Using VASP 6.6.1 with PBEsol, the volume per atom and density were calculated for 10 crystals of space group P3_121. The table below shows what came out. Unlike the other columns, the mean atomic mass needs no calculation of this kind. We can work it out from the formula alone.

| crystal | mean atomic mass (u) | volume per atom (Å³) | density (g/cm³) |
|---|---|---|---|
| I | 126.9 | 42.7 | 4.9 |
| B | 10.8 | 6.6 | 2.7 |
| In | 114.8 | 26.5 | 7.2 |
| Cl | 35.5 | 31.4 | 1.9 |
| Mg | 24.3 | 22.3 | 1.8 |
| Sr | 87.6 | 51.9 | 2.8 |
| Be | 9.0 | 7.8 | 1.9 |
| HgTe | 164.1 | 29.9 | 9.1 |
| Cu | 63.5 | 11.4 | 9.2 |
| Cs | 132.9 | 102.0 | 2.2 |

The volume per atom and the mean atomic mass tend to go together here. In most cases, a crystal whose volume per atom is larger also has a mean atomic mass that is higher, although there can be exceptions. One exception is given by Sr and HgTe, with values of volume per atom of 51.9 Å³ and 29.9 Å³ and values of mean atomic mass of 87.6 u and 164.1 u. Here the crystal with the larger volume per atom, Sr, has the lower mean atomic mass. We find another exception in Cl and In. Although the volume per atom is larger for Cl (31.4 Å³) than for In (26.5 Å³), the mean atomic mass of Cl, 35.5 u, is lower than that of In, which is 114.8 u. The crystal with the largest volume per atom is Cs (102.0 Å³), and the one with the smallest volume per atom is B (6.6 Å³).